Set out below are the shear modulus and maximum zone-centre phonon frequency without LO shift of 16 crystals that contain hafnium. Every value was calculated with VASP, using PBE.

| crystal | structure | shear modulus (GPa) | max. phonon at Γ, no LO shift (cm⁻¹) |
|---|---|---|---|
| HfTiGe2O6 | P4/mmm | 77.8 | 837.8 |
| Zr3HfO8 | P2 | 69.2 | 748.1 |
| HfMoCN | P3m1 | 166.8 | 695.4 |
| Hf5NbC6 | C2/m | 193.5 | 694.1 |
| Ba2HfTiO6 | Amm2 | 85.4 | 680.8 |
| Ba2HfPbO6 | P4/mmm | 80.1 | 662.3 |
| HfTa3C4 | Pm-3m | 222.5 | 645.5 |
| HfTiC | Cmmm | 105.7 | 642.7 |
| HfTi2CN2 | I4/mmm | 184.2 | 626.7 |
| HfNbN2 | P-6m2 | 163.7 | 624.2 |
| HfTiN2 | P4/nmm | 163.3 | 603.3 |
| Hf3CN2 | P-3m1 | 175.2 | 595.6 |
| ZrHfCN | P4/mmm | 182.1 | 529.5 |
| Sc3HfN4 | Pm-3m | 172.1 | 526.4 |
| Hf2Si2PCl | P4mm | 76.4 | 321.7 |
| HfRu | CsCl type | 98.5 | 163.1 |

- The maximum zone-centre phonon frequency without LO shift does not appear to follow the shear modulus in any consistent way here.
- At 837.8 cm⁻¹, the maximum zone-centre phonon frequency without LO shift of HfTiGe2O6 is the highest in the table, whereas that of HfRu, at 163.1 cm⁻¹, is the lowest.
- If one separates the 4 crystals that contain oxygen from the others, the mean maximum zone-centre phonon frequency without LO shift is 732.2 cm⁻¹ in the first group and 555.7 cm⁻¹ in the second.
- With shear moduli of 77.8 GPa and 76.4 GPa, HfTiGe2O6 and Hf2Si2PCl are hardly distinguishable in this respect, yet the maximum zone-centre phonon frequency without LO shift is 837.8 cm⁻¹ for the one and 321.7 cm⁻¹ for the other.